### Density of states near the Fermi level, distance to the site's neighbours and change in volume per atom across point defects in crystals that contain gallium

Here are 13 point defects in crystals that contain gallium with their density of states near the Fermi level, distance to the site's neighbours and change in volume per atom. The values come from PBEsol calculations run in the unnamed plane-wave code.

```
crystal      crystal structure                                             defect  DOS within 0.4 eV of the Fermi level (states/eV per atom)  mean distance to neighbours (Å)  change in volume (%)
Ga4Ru3                    C2/m  16.7% Ag, −0.5% biaxial strain in the (100) plane                                                      0.647                           2.6668                 3.813
SrGa2NiPt               P4/nmm                         Au-doped, cell of 30 atoms                                                      0.525                           2.5622                 1.648
Sr2AlGa3Au4               C222                         In-doped, cell of 30 atoms                                                      0.419                           2.7609                 1.489
Ta2GaC                P6_3/mmc                         In-doped, cell of 32 atoms                                                      0.357                           2.9837                 1.211
Ga3Pt2                   P-3m1                                            3.7% Cd                                                      0.235                           2.7116                 0.907
AlGa4Bi5                    Cm                         Si-doped, cell of 30 atoms                                                      0.134                           2.7232                 0.401
AlGa8Ni6                   R-3                         Ge-doped, cell of 30 atoms                                                      0.277                           2.3865                 0.036
GaFe3               Cu3Au type                         Co-doped, cell of 32 atoms                                                      0.680                           2.5389                -0.025
GaInTe2                   R-3m                         Cd-doped, cell of 52 atoms                                                      0.387                           2.9989                -0.306
Zr2Ga                   I4/mcm                                             25% Ge                                                      0.865                           2.8068                -0.425
ScZrGa2Ge2                Amm2                         Ti-doped, cell of 36 atoms                                                      0.416                           2.9040                -0.839
Ga3In2Sb5                  R3m                                              5% Ge                                                      0.108                           2.5264                -1.323
GaIn3Te4                   P-1                         Zn-doped, cell of 32 atoms                                                      0.383                           2.9121                -1.569
```

Of all the crystals here, Ge-doped AlGa8Ni6 has the smallest distance to the site's neighbours, 2.3865 Å, and Cd-doped GaInTe2 the largest, 2.9989 Å. Sorting by change in volume per atom tells little about distance to the site's neighbours. The two look unrelated in this set.